Effective hole mass and band gap of crystals that contain lithium

The table lists the effective hole mass and band gap of 7 crystals that contain lithium, calculated with PW91 in FLEUR. All structures were first relaxed with PBE, a method other than the one used here.

```
crystal      structure  hole mass (mₑ)  band gap (eV)
Li3Bi         P6_3/mmc             0.2           0.46
Li4AsH          I4_1/a             1.0           0.99
LiAg3I4           C2/m             0.5           1.17
Li4PH           I4_1/a             1.3           1.22
SrLi4Te2Br2     P4/mmm             1.3           2.28
LiAgCl2         Pmn2_1             1.9           2.38
SrLi4S2Br2      P4/mmm             1.0           2.67
```

On the whole, the effective hole mass and the band gap rise together, with a larger effective hole mass mostly matching a larger band gap. The tendency does not hold for Li4PH and SrLi4S2Br2. Although Li4PH has a larger effective hole mass, 1.3 mₑ compared with 1.0 mₑ, its band gap of 1.22 eV is smaller than the 2.67 eV of SrLi4S2Br2. LiAgCl2 shows the largest effective hole mass, 1.9 mₑ. At the other end, Li3Bi has the smallest effective hole mass, 0.2 mₑ.